## Films with (11-20) faces: calculated electron affinity, ionisation energy and band gap

Below are 8 films with (11-20) faces. Their electron affinity, ionisation energy and band gap come from HSE06 calculations carried out in Quantum ESPRESSO 7.5. The geometries come from an earlier relaxation with r2SCAN.

| crystal | crystal structure | film | electron affinity (eV) | ionisation energy (eV) | band gap (eV) |
|---|---|---|---|---|---|
| SrZrO2(11-20) | R3m | 5.5 Å | 2.4 | 2.72 | 0.30 |
| B2PN(11-20) | R3m | 7.2 Å | 4.4 | 5.55 | 1.16 |
| TiSi3C4(11-20) | P3m1 | 7.8 Å | 3.6 | 5.09 | 1.52 |
| CaZn2P2(11-20) | P-3m1 | 8.0 Å | 2.6 | 4.56 | 2.01 |
| YH2Cl(11-20) | P6/mmm | 7.6 Å | 2.9 | 5.86 | 2.94 |
| AlBN2(11-20) | P3m1 | 5.7 Å | 2.3 | 5.78 | 3.52 |
| Al2PN(11-20) | P3m1 | 3.5 Å | 2.7 | 6.35 | 3.65 |
| Al2O3(11-20) | R3m | 9.0 Å | 2.7 | 7.75 | 5.07 |

A larger band gap tends to go with a higher ionisation energy in this table. CaZn2P2(11-20) and B2PN(11-20) go against this tendency: CaZn2P2(11-20) has the larger band gap (2.01 eV against 1.16 eV), yet its ionisation energy, 4.56 eV, is lower than that of B2PN(11-20), 5.55 eV. Among these crystals, SrZrO2(11-20) has the lowest ionisation energy, 2.72 eV, while that of Al2O3(11-20) is highest, 7.75 eV.